Calculated values (optB88-vdW, VASP) of the effective hole mass and minimum direct gap for 9 crystals that contain gallium follow. All calculations use structures relaxed earlier with PBE+D3(BJ).

```
crystal     structure  hole mass (mₑ)  minimum direct gap (eV)
GaS            P6_3mc             0.4                    1.551
GaInSeS         P-6m2             0.3                    0.533
GaInS2         P6_3mc             0.3                    0.898
Ga2SeS           P3m1             0.3                    1.024
Ga8TeSe7         P3m1             0.3                    0.448
Ga3InSe2S2       P3m1             0.3                    0.755
Ga7InSe8         P3m1             0.2                    0.518
Ga2TeSe        P6_3mc             0.2                    0.309
GaInSe2        P6_3mc             0.1                    0.321
```

Crystals with a larger minimum direct gap mostly have a larger effective hole mass as well. The tendency fails for Ga7InSe8 and Ga8TeSe7. Although Ga7InSe8 has the larger minimum direct gap (0.518 eV against 0.448 eV), its effective hole mass is smaller (0.2 mₑ against 0.3 mₑ). The mean minimum direct gap is 0.952 eV among the 5 crystals that contain sulfur and 0.399 eV among the rest. The largest minimum direct gap in the table belongs to GaS (1.551 eV), the smallest to Ga2TeSe (0.309 eV).